Calculated density, volume per atom and net spin moment per atom of crystals of space group P-4m2

The table lists the density, volume per atom and net spin moment per atom of 14 crystals of space group P-4m2. All values were calculated with PBE in the unnamed code.

| crystal | density (g/cm³) | volume per atom (Å³) | net moment per atom (μB) |
|---|---|---|---|
| ScTaFe3Pt3 | 13.82 | 14.7 | 0.7 |
| V2CoNiGe2 | 7.09 | 14.2 | 0.2 |
| Li2VCoP2 | 3.64 | 14.1 | 0.1 |
| MgMnSe2 | 3.82 | 25.8 | 0.0 |
| MgMnS2 | 2.71 | 22.0 | 0.0 |
| V3Mn3Ga2N2 | 6.93 | 11.6 | 0.4 |
| Nb3Co8Mo | 9.31 | 12.6 | 0.3 |
| VSiC2 | 3.83 | 11.2 | 0.2 |
| MnCoNi3Pt3 | 13.78 | 13.2 | 1.1 |
| MgMnTe2 | 4.25 | 32.6 | 0.0 |
| TaVO4 | 8.01 | 10.2 | 0.3 |
| Mn3FeNi3Pt | 9.70 | 12.7 | 1.9 |
| V2CoNiSi2 | 5.66 | 13.5 | 0.1 |
| LaGdPt2Bi2 | 11.24 | 27.2 | 1.2 |

- The 4 crystals that contain platinum have a mean net spin moment per atom of 1.2 μB. For the others, the mean is 0.2 μB.
- Where the density is higher, the net spin moment per atom is mostly larger too.
- ScTaFe3Pt3 and Mn3FeNi3Pt go against this. Although ScTaFe3Pt3 has the higher density of the two (13.82 g/cm³ and 9.70 g/cm³), its net spin moment per atom of 0.7 μB is smaller than the 1.9 μB of Mn3FeNi3Pt.

Calculated volumes from PBE are usually somewhat larger than measured, so the densities are somewhat too low.